Below are calculated density and lattice parameter a for 7 crystals of space group I4_1md that contain arsenic. Method: PET-OMat-S, program: UPET 0.3.1.

| crystal | density (g/cm³) | a (Å) |
|---|---|---|
| LaRhAs | 7.8 | 4.248 |
| LaInAs | 6.4 | 4.112 |
| YRhAs | 7.3 | 4.014 |
| TaAs | 12.0 | 3.468 |
| NbAs | 7.8 | 3.482 |
| WAs | 13.0 | 3.376 |
| MoAs | 8.7 | 3.359 |

The largest lattice parameter a belongs to LaRhAs (4.248 Å), the smallest to MoAs (3.359 Å). Crystals with a higher density mostly have a smaller lattice parameter a, though not in every case. LaRhAs and YRhAs go against this. LaRhAs has the higher density of the two (7.8 g/cm³ against 7.3 g/cm³), yet its lattice parameter a is larger: 4.248 Å against 4.014 Å.